The table below lists the density and mean nearest-neighbour distance of 11 crystals of space group P-3m1 that contain nitrogen, all calculated with PBEsol in Quantum ESPRESSO.

| crystal | density (g/cm³) | mean nearest-neighbour distance (Å) |
|---|---|---|
| Ti3NO2 | 5.5 | 2.0912 |
| VMo2N3 | 8.5 | 2.1019 |
| ScTiN2 | 5.0 | 2.1508 |
| NbMo2N3 | 9.0 | 2.1685 |
| TiNb2MoN4 | 7.9 | 2.1745 |
| Ta7CrN8 | 14.4 | 2.1787 |
| ZrTa2N3 | 12.6 | 2.1957 |
| CaMg2N2 | 3.0 | 2.2083 |
| SrMg2N2 | 3.8 | 2.2706 |
| BaMg2N2 | 4.5 | 2.3337 |
| Hf8Al4CN3 | 10.6 | 2.4035 |

The density is highest for Ta7CrN8, at 14.4 g/cm³, and lowest for CaMg2N2, at 3.0 g/cm³. The mean nearest-neighbour distance does not follow the density in any recognisable way in this set. The 3 crystals that contain magnesium have a mean density of 3.8 g/cm³, the others one of 9.2 g/cm³. The series CaMg2N2 3.0 g/cm³, SrMg2N2 3.8 g/cm³, BaMg2N2 4.5 g/cm³ changes only one element, taken from successive rows of the same group, and the density grows every time.